# Table of density, lattice parameter a and band gap for crystals of space group P-43m that contain fluorine

I ran PBEsol calculations in GPAW for 10 crystals of space group P-43m that contain fluorine, and the table gives their density, lattice parameter a and band gap. The mean atomic mass column is derived from the formulas, not from the calculations.

| crystal | density (g/cm³) | a (Å) | mean atomic mass (u) | band gap (eV) |
|---|---|---|---|---|
| MnInF4 | 3.77 | 4.77 | 41 | 0.562 |
| MnHgF4 | 4.99 | 4.80 | 55 | 0.000 |
| TiInF4 | 3.03 | 5.08 | 40 | 0.000 |
| Au4PF | 10.41 | 5.11 | 140 | 0.356 |
| ZrNF | 5.89 | 5.19 | 41 | 2.505 |
| Ca4H7F | 1.99 | 5.38 | 16 | 0.884 |
| Ca4H3F5 | 2.71 | 5.41 | 22 | 4.697 |
| Mg4Cl5F3 | 2.73 | 5.87 | 28 | 3.406 |
| Ca4Cl5F3 | 2.66 | 6.27 | 33 | 5.098 |
| Sr4Cl5F3 | 3.41 | 6.58 | 49 | 5.137 |

In this set, Sr4Cl5F3 has the largest lattice parameter a and MnInF4 the smallest lattice parameter a, with values of 6.58 Å and 4.77 Å. The lattice parameter a and the band gap tend to move together in this set: crystals with a larger lattice parameter a usually have a larger band gap. The tendency does not hold for TiInF4 and MnInF4. With 5.08 Å against 4.77 Å, TiInF4 has the larger lattice parameter a, but its band gap, 0.000 eV, is smaller than that of MnInF4, 0.562 eV. Along Mg4Cl5F3 5.87 Å, Ca4Cl5F3 6.27 Å, Sr4Cl5F3 6.58 Å, where one element moves down its group, the lattice parameter a rises step by step.